The table below lists the minimum direct gaps of 7 crystals that contain germanium, calculated at the PBE level with GPAW. Prior to these calculations, all structures were relaxed with PBEsol. The mean atomic mass given in the table follows from the composition alone and does not depend on the calculations.

| crystal | structure | mean atomic mass (u) | minimum direct gap (eV) |
|---|---|---|---|
| Si5GeN8 | I-4 | 23 | 3.866 |
| GeO2 | P6_222 | 35 | 3.327 |
| MgGeN2 | Pna2_1 | 31 | 2.872 |
| MgGeO3 | Cmcm | 29 | 2.689 |
| K2Hg3Ge2S8 | C2 | 72 | 2.101 |
| HfGe2SnO8 | Cmmm | 48 | 1.844 |
| Si5Ge | I-4m2 | 36 | 0.651 |

Across the table, the mean atomic mass generally runs opposite to the minimum direct gap: where the minimum direct gap is larger, the mean atomic mass is usually lower. This trend does not hold for every pair, however. Of GeO2 and MgGeO3, GeO2 has the larger minimum direct gap (3.327 eV against 2.689 eV), yet its mean atomic mass (35 u) is higher than that of MgGeO3 (29 u). Of all entries, Si5GeN8 shows the largest minimum direct gap, 3.866 eV, and Si5Ge the smallest, 0.651 eV.